For 10 crystals that contain yttrium, we collect here the volume per atom, density and density of states near the Fermi level as obtained from r2SCAN+SOC calculations carried out in the unnamed plane-wave code. Note that the mean atomic mass is determined by the composition, not by the calculations.

```
crystal,structure,volume per atom (Å³),density (g/cm³),DOS within 0.2 eV of the Fermi level (states/eV per atom),mean atomic mass (u)
YAl2,cubic Laves,20.2,3.92,0.576,48
Y2Al5In,I4/mmm,20.0,4.44,0.317,53
YCu2Si2,I4/mmm,15.6,5.80,0.223,54
YRu2P2,I4/mmm,15.6,7.54,0.344,71
Y3Mg2In,P-3m1,27.0,4.40,0.814,72
YGa2,P6/mmm,20.8,6.07,0.355,76
Y3Zn2Pd,P4/mmm,22.2,6.29,0.627,84
YScSb,P4/nmm,25.6,5.52,0.812,85
Y3Zn2Au,P4/mmm,22.7,7.25,0.673,99
Y2InPb5,I4/mmm,27.9,9.88,0.517,166
```

For the 3 entries that contain indium, the mean volume per atom comes to 25.0 Å³. The other entries average 20.4 Å³. On the whole, the volume per atom is larger where the density of states near the Fermi level is higher, although the trend is not strict. Not every pair follows this pattern. Although Y3Zn2Au has a higher density of states near the Fermi level than Y2InPb5, 0.673 states/eV per atom versus 0.517 states/eV per atom, its volume per atom of 22.7 Å³ is smaller than that of Y2InPb5, which is 27.9 Å³.